### Effective electron masses for a set of crystals of space group R3

The table below lists the effective electron masses of 17 crystals of space group R3, as calculated with r2SCAN in VASP 6.6.1. Unlike the other columns, the mean atomic mass is not calculated but obtained from the formula of each crystal.

```
crystal	mean atomic mass (u)	electron mass (mₑ)
Si3Ge3N8	29.6	0.4
YAl2GaO6	30.9	0.4
Ti2ZnGeO6	33.0	2.0
ZrSi5Ge2C4	35.4	0.8
Mg3SeS2	36.0	0.3
YSc2InO6	39.0	0.5
ZnCdGe2O6	41.9	0.2
Al2GaBiO6	42.9	0.6
AlFe2BiO6	44.4	1.8
NaZr2BiO6	51.0	0.7
La2CdNiO6	54.5	1.3
LiSn2BiO6	54.9	0.8
GaIn3S6	60.7	0.1
LaLu2AlO6	61.2	0.6
K6NbVSe8	63.1	1.4
NaHf2BiO6	68.5	0.6
Ge7Te6Se	96.6	0.2
```

The effective electron mass ranges from 0.1 mₑ for GaIn3S6 to 2.0 mₑ for Ti2ZnGeO6. In this table, the effective electron mass and the mean atomic mass show no clear relation to each other.